### Calculated mean nearest-neighbour distance, surface energy and band gap of films with (11-20) faces that contain oxygen

Listed are 11 films with (11-20) faces that contain oxygen together with their mean nearest-neighbour distance, surface energy and band gap. The numbers come from calculations with PBEsol, run in the unnamed code.

| crystal | crystal structure | film | mean nearest-neighbour distance (Å) | surface energy (J/m²) | band gap (eV) |
|---|---|---|---|---|---|
| InBiO3(11-20) | R3c | 11.7 Å | 2.13 | 1.002 | 2.13 |
| NaMoO2(11-20) | R-3m | 8.5 Å | 2.10 | 1.263 | 0.00 |
| MgZnO2(11-20) | R-3m | 7.5 Å | 2.04 | 1.962 | 0.73 |
| ScZnInO4(11-20) | R3m | 6.8 Å | 1.97 | 1.102 | 1.86 |
| NaNbO3(11-20) | R3c | 8.2 Å | 1.94 | 1.029 | 2.86 |
| LiFeO2(11-20) | R-3m | 5.6 Å | 1.90 | 1.410 | 0.00 |
| Ga2CO(11-20) | R3m | 4.9 Å | 1.90 | 1.395 | 0.00 |
| ZnGeO3(11-20) | R-3 | 10.0 Å | 1.87 | 1.272 | 1.88 |
| GaCuO2(11-20) | R-3m | 5.9 Å | 1.85 | 1.041 | 0.75 |
| TiO2(11-20) | P6_222 | 9.5 Å | 1.82 | 0.653 | 3.03 |
| ZnSiO3(11-20) | R-3 | 7.1 Å | 1.76 | 1.221 | 2.96 |

There is a general tendency for a larger band gap to go with a lower surface energy. Do not expect it to hold for every pair. There are exceptions, MgZnO2(11-20) among them. Its band gap (0.73 eV) is larger than that of NaMoO2(11-20) (0.00 eV), while its surface energy (1.962 J/m²) is higher than that of NaMoO2(11-20) (1.263 J/m²).